Using GFN1-xTB as implemented in tblite 0.8.0, the change in volume per atom and distance to the site's neighbours of 15 oxygen-doped crystals that contain carbon were calculated. The results are shown below.

| crystal | crystal structure | defect | change in volume (%) | mean distance to neighbours (Å) |
|---|---|---|---|---|
| Ge7C | P-43m | O-doped, cell of 32 atoms | 1.3 | 2.6285 |
| Ti6C5N | C2/m | O-doped, cell of 36 atoms | 0.1 | 2.1816 |
| Ti4C3N | Pm-3m | O-doped, cell of 32 atoms | 0.4 | 2.1792 |
| Ti2CN | I4_1/amd | O-doped, cell of 32 atoms | 0.5 | 2.1782 |
| TiC | rock salt | O-doped, cell of 32 atoms | 0.0 | 2.1779 |
| Ti5C2N3 | C2/m | O-doped, cell of 30 atoms | 0.1 | 2.1694 |
| Ti4CN3 | P4/mmm | O-doped, cell of 32 atoms | 0.5 | 2.1670 |
| Ti3CN2 | P-3m1 | O-doped, cell of 24 atoms | 0.7 | 2.1544 |
| Ti6CN5 | C2/m | O-doped, cell of 24 atoms | 0.7 | 2.1532 |
| Ti8C5 | R-3m | O-doped, cell of 52 atoms | −0.1 | 2.1466 |
| Ti4CN | I-4m2 | O-doped, cell of 30 atoms | 0.2 | 2.1453 |
| Ti2C | R-3m | O-doped, cell of 36 atoms | −0.1 | 2.1440 |
| Ti8CN3 | Cmmm | O-doped, cell of 24 atoms | 0.3 | 2.1058 |
| V3CN2 | P-3m1 | O-doped, cell of 24 atoms | 0.1 | 2.0663 |
| C | I4_1/amd | O-doped, −1% biaxial strain in the (001) plane, cell of 32 atoms | 1.7 | 1.7545 |

For the crystals listed, the distance to the site's neighbours and the change in volume per atom appear to be unrelated in any clear way. O-doped Ti3CN2 and O-doped Ti8C5 have nearly the same distance to the site's neighbours, 2.1544 Å and 2.1466 Å, but clearly different changes in volume per atom, 0.7 % and −0.1 %. The 12 crystals that contain titanium have a mean change in volume per atom of 0.3 %, and the others one of 1.0 %.